### Results for crystals that contain indium: band gaps

For 15 crystals that contain indium, the band gaps were calculated with LDA, using GPAW 26.7.0. The results are given in the table below. Before these calculations, the structures were relaxed with r2SCAN. Unlike the other columns, the mean atomic mass is not calculated but taken from the formula. Calculations of this kind do not show whether all of these crystals can be made, and some of them exist only on paper.

| crystal | structure | mean atomic mass (u) | band gap (eV) |
|---|---|---|---|
| Al5InP4N2 | Pm | 33.5 | 0.42 |
| GaInN2 | P-6m2 | 53.1 | 0.00 |
| GaInSe3 | P6_3/mmc | 84.3 | 0.00 |
| InTlB2O6 | R-3 | 43.7 | 1.59 |
| Y2ScAl2InN6 | C2/m | 39.6 | 0.99 |
| GaIn2P3 | P3m1 | 65.4 | 0.40 |
| InCuSe2 | I-42d | 84.1 | 0.00 |
| Sc5InN6 | Cm | 35.3 | 1.04 |
| RbKInCuCl6 | R-3m | 51.6 | 0.00 |
| In2O3 | Pbcn | 55.5 | 0.87 |
| InNi2Cu | I4/mmm | 73.9 | 0.00 |
| In6P5N | P31m | 71.5 | 0.00 |
| AlGaIn2S6 | P1 | 51.9 | 1.25 |
| LuYIn6 | P4/mmm | 119.1 | 0.00 |
| AlGaInN3 | P6_3mc | 42.3 | 0.97 |

On the whole, a larger band gap goes together with a lower mean atomic mass in this table. The tendency does not hold for every pair. For AlGaIn2S6, the band gap is larger than for Al5InP4N2 (1.25 eV and 0.42 eV), but the mean atomic mass is higher (51.9 u and 33.5 u). For the 3 crystals that contain copper, the band gap averages 0.00 eV. The other crystals average 0.63 eV.